### Minimum optical phonon frequency, Young's modulus, bulk modulus and density for a set of crystals that contain lutetium

The table below lists the minimum optical phonon frequency, Young's modulus, bulk modulus and density of 8 crystals that contain lutetium, all calculated with MACE-MPA-0 in MACE.

<table>
<tr><th>crystal</th><th>min. optical phonon at Γ (cm⁻¹)</th><th>Young's modulus (GPa)</th><th>bulk modulus (GPa)</th><th>density (g/cm³)</th></tr>
<tr><td>CaLu2S4 (spinel)</td><td>47.2</td><td>40.8</td><td>60</td><td>4.771</td></tr>
<tr><td>Lu2CoRuC2 (Pmmm)</td><td>69.7</td><td>173.1</td><td>150</td><td>9.987</td></tr>
<tr><td>LuTiTeO6 (P312)</td><td>89.4</td><td>169.6</td><td>149</td><td>6.509</td></tr>
<tr><td>LuTiSeO6 (P312)</td><td>-149.3</td><td>158.6</td><td>142</td><td>6.113</td></tr>
<tr><td>LuYBiSb (R3m)</td><td>90.8</td><td>80.9</td><td>56</td><td>8.220</td></tr>
<tr><td>La2LuYO6 (P2_1/c)</td><td>65.7</td><td>165.8</td><td>139</td><td>7.030</td></tr>
<tr><td>LuScTa2O8 (P2)</td><td>94.5</td><td>169.3</td><td>159</td><td>7.968</td></tr>
<tr><td>CaLu2ZrCu4 (R-3m)</td><td>64.0</td><td>86.7</td><td>67</td><td>7.724</td></tr>
</table>

The density ranges from 4.771 g/cm³ for CaLu2S4 to 9.987 g/cm³ for Lu2CoRuC2. On the whole, the density is higher where the minimum optical phonon frequency is higher, although the trend is not strict.

Not every pair follows this pattern. Although LuTiTeO6 has a higher minimum optical phonon frequency than CaLu2ZrCu4, 89.4 cm⁻¹ versus 64.0 cm⁻¹, its density of 6.509 g/cm³ is lower than that of CaLu2ZrCu4, which is 7.724 g/cm³. The comparison of LuScTa2O8 with Lu2CoRuC2 gives a further case of this kind. With a minimum optical phonon frequency of 94.5 cm⁻¹, LuScTa2O8 lies above Lu2CoRuC2 at 69.7 cm⁻¹, and still its density (7.968 g/cm³) is lower than that of Lu2CoRuC2 (9.987 g/cm³). A negative entry in this table of phonon frequencies should be read as an imaginary frequency. Such a frequency indicates that the structure is not stable in this form. Whether all of these crystals can be prepared is not something these calculations can show, and a number of them exist only on paper.